I calculated volume per atom, formation energy and maximum zone-centre phonon frequency without LO shift for 13 crystals of space group Cmce with MACE-MPA-0, using MACE. The results are collected in the table below. The mean atomic mass is not a result of the calculations. It follows directly from the formula.

```json
[
  {"crystal": "MgHfO3", "volume per atom (Å³)": 12.43, "formation energy (eV/atom)": -3.286, "mean atomic mass (u)": 50.2, "max. phonon at Γ, no LO shift (cm⁻¹)": 672.15},
  {"crystal": "Ca2RhO4", "volume per atom (Å³)": 12.78, "formation energy (eV/atom)": -2.157, "mean atomic mass (u)": 35.3, "max. phonon at Γ, no LO shift (cm⁻¹)": 601.83},
  {"crystal": "Ca2OsO4", "volume per atom (Å³)": 12.82, "formation energy (eV/atom)": -2.206, "mean atomic mass (u)": 47.8, "max. phonon at Γ, no LO shift (cm⁻¹)": 711.21},
  {"crystal": "Ca2IrO4", "volume per atom (Å³)": 12.91, "formation energy (eV/atom)": -2.141, "mean atomic mass (u)": 48.1, "max. phonon at Γ, no LO shift (cm⁻¹)": 663.62},
  {"crystal": "Sr2Tl2CuO6", "volume per atom (Å³)": 15.11, "formation energy (eV/atom)": -1.597, "mean atomic mass (u)": 67.6, "max. phonon at Γ, no LO shift (cm⁻¹)": 577.29},
  {"crystal": "RuGe2", "volume per atom (Å³)": 16.66, "formation energy (eV/atom)": -0.140, "mean atomic mass (u)": 82.1, "max. phonon at Γ, no LO shift (cm⁻¹)": 236.20},
  {"crystal": "PtGe2", "volume per atom (Å³)": 17.92, "formation energy (eV/atom)": -0.300, "mean atomic mass (u)": 113.4, "max. phonon at Γ, no LO shift (cm⁻¹)": 213.82},
  {"crystal": "LaSO", "volume per atom (Å³)": 19.65, "formation energy (eV/atom)": -2.754, "mean atomic mass (u)": 62.3, "max. phonon at Γ, no LO shift (cm⁻¹)": 468.15},
  {"crystal": "LaSeO", "volume per atom (Å³)": 20.96, "formation energy (eV/atom)": -2.718, "mean atomic mass (u)": 78.0, "max. phonon at Γ, no LO shift (cm⁻¹)": 434.61},
  {"crystal": "LaTeO", "volume per atom (Å³)": 23.32, "formation energy (eV/atom)": -2.500, "mean atomic mass (u)": 94.2, "max. phonon at Γ, no LO shift (cm⁻¹)": 407.06},
  {"crystal": "LuBi2", "volume per atom (Å³)": 29.70, "formation energy (eV/atom)": -0.420, "mean atomic mass (u)": 197.6, "max. phonon at Γ, no LO shift (cm⁻¹)": 92.26},
  {"crystal": "LaSn2", "volume per atom (Å³)": 29.73, "formation energy (eV/atom)": -0.550, "mean atomic mass (u)": 125.4, "max. phonon at Γ, no LO shift (cm⁻¹)": 130.00},
  {"crystal": "LaBi2", "volume per atom (Å³)": 33.60, "formation energy (eV/atom)": -0.740, "mean atomic mass (u)": 185.6, "max. phonon at Γ, no LO shift (cm⁻¹)": 107.61}
]
```

Sorting by maximum zone-centre phonon frequency without LO shift shows a tendency: the crystals with a higher maximum zone-centre phonon frequency without LO shift mostly have a lower mean atomic mass. MgHfO3 and Ca2RhO4 are an exception. MgHfO3 has the higher maximum zone-centre phonon frequency without LO shift (672.15 cm⁻¹ against 601.83 cm⁻¹). Yet its mean atomic mass is higher, at 50.2 u against 35.3 u. Of all the crystals, Ca2OsO4 has the highest maximum zone-centre phonon frequency without LO shift, at 711.21 cm⁻¹, and LuBi2 has the lowest, at 92.26 cm⁻¹.